**Crystals that contain selenium: volume per atom and formation energy**

UPET 0.3.1 calculations with PET-MAD-S 1.6 gave the volume per atom and formation energy of the 12 crystals that contain selenium tabulated below.

```
crystal,volume per atom (Å³),formation energy (eV/atom)
GeBiSbSe4 (I-4m2),27.2,-0.173
Hg4Te3Se (P-4m2),34.1,-0.218
Zn6Te5Se (Cmmm),22.8,-0.295
ZnPtSe2 (C2/m),20.6,-0.397
ZnCu2GeSe4 (Aem2),21.9,-0.435
Si3SnSe8 (P-4),27.6,-0.484
GaCuSe2 (I-42d),21.9,-0.578
Zn3Se2S (Immm),17.9,-0.593
Zn4Te3Se (P-43m),27.0,-0.650
Nb5Se2S2 (C2/m),18.0,-0.917
Na3VSe4 (I-43m),24.6,-1.101
Ca4Te3Se (Pm-3m),31.0,-2.008
```

In this table, the formation energy does not follow the volume per atom in any clear way. The highest formation energy belongs to GeBiSbSe4 (-0.173 eV/atom), the lowest formation energy to Ca4Te3Se (-2.008 eV/atom).